Computed density, mean nearest-neighbour distance and formation energy for crystals that contain yttrium

Using GPAW, the density, mean nearest-neighbour distance and formation energy of 19 crystals that contain yttrium were calculated with PBEsol. The results are tabulated below. The mean atomic mass is derived from the chemical formula rather than from the calculations.

```
crystal        structure  density (g/cm³)  mean atomic mass (u)  mean nearest-neighbour distance (Å)  formation energy (eV/atom)
YScO3                 R3             4.52                 36.37                               2.1164                       -3.55
YOF               P4/nmm             5.29                 41.30                               2.2955                       -3.95
Y2HfTiO7              Cm             5.10                 46.92                               1.9446                       -3.45
YAl3Ni2           P6/mmm             5.12                 47.87                               2.5591                       -0.67
CsYF4               R-3m             4.60                 49.63                               2.3321                       -3.68
YNi2Si2           I4/mmm             5.97                 52.49                               2.4302                       -0.92
YAl8Ru4           I4/mmm             5.82                 54.54                               2.6186                       -0.53
La5YO9              P3m1             6.60                 61.83                               2.3773                       -3.47
Y3SiGeF             Pmm2             4.69                 64.41                               2.5774                       -1.22
YNbFe4             F-43m             8.01                 67.53                               2.5911                       -0.08
YNi2         cubic Laves             7.76                 68.76                               2.6429                       -0.45
YGa3            P6_3/mmc             6.61                 74.52                               2.8110                       -0.60
YHfFe4             F-43m             9.39                 81.80                               2.6199                       -0.20
Y2Pd2SiTe            R3m             6.91                 91.06                               2.6975                       -1.02
Y3ZnAg2            P-3m1             6.72                 91.31                               3.0395                       -0.36
Y2Re4GeSnC2         Amm2            11.36                113.80                               2.2209                       -0.15
LuYMgOs            F-43m             9.63                119.60                               2.9927                       -0.13
YHg            CsCl type             9.73                144.75                               3.1782                       -0.61
LuYAu6              R-3m            15.63                180.71                               2.9012                       -0.67
```

At the top of the range in mean nearest-neighbour distance stands YHg with 3.1782 Å. At the bottom stands Y2HfTiO7 with 1.9446 Å. In general, the mean nearest-neighbour distance is larger where the mean atomic mass is higher. One exception is given by Y2Re4GeSnC2 and YAl8Ru4, with values of mean atomic mass of 113.80 u and 54.54 u and values of mean nearest-neighbour distance of 2.2209 Å and 2.6186 Å. Here the crystal with the higher mean atomic mass, Y2Re4GeSnC2, has the smaller mean nearest-neighbour distance.